This table collects calculated formation energy and net spin moment per atom for 9 crystals of three elements, obtained with PBE as implemented in VASP. No calculation is needed for the mean atomic mass, which is determined by the formula.

```
crystal	formation energy (eV/atom)	mean atomic mass (u)	net moment per atom (μB)
VCdAg4 (Cmc2_1)	0.27	99.1	0.000
In8Fe3Ni2 (I-42m)	0.21	92.6	0.164
ZrNiSb (Pnma)	-0.64	90.6	0.000
V2Rh3Ge (P6_3/mmc)	-0.21	80.5	0.000
SrEu3O4 (Pm-3m)	-2.79	75.9	2.616
Nb2MnFe (P4/mmm)	-0.11	74.1	0.215
MnFeNi2 (C2/m)	0.07	57.0	1.422
CdCo2O3 (Cm)	-0.73	46.4	1.004
YMn2O4 (I4_1/a)	-2.34	37.5	1.000
```

A mean net spin moment per atom of 1.540 μB holds for the 3 crystals that contain oxygen, against 0.300 μB for all others. Where the mean atomic mass is higher, the net spin moment per atom is in most cases smaller. One case against the tendency: SrEu3O4, with a higher mean atomic mass than YMn2O4 (75.9 u against 37.5 u), has a net spin moment per atom of 2.616 μB, which is larger than the 1.000 μB of YMn2O4. Likewise, the pair of In8Fe3Ni2 and V2Rh3Ge does not follow the pattern, since In8Fe3Ni2 has the higher mean atomic mass (92.6 u against 80.5 u) while its net spin moment per atom (0.164 μB) is larger than that of V2Rh3Ge (0.000 μB).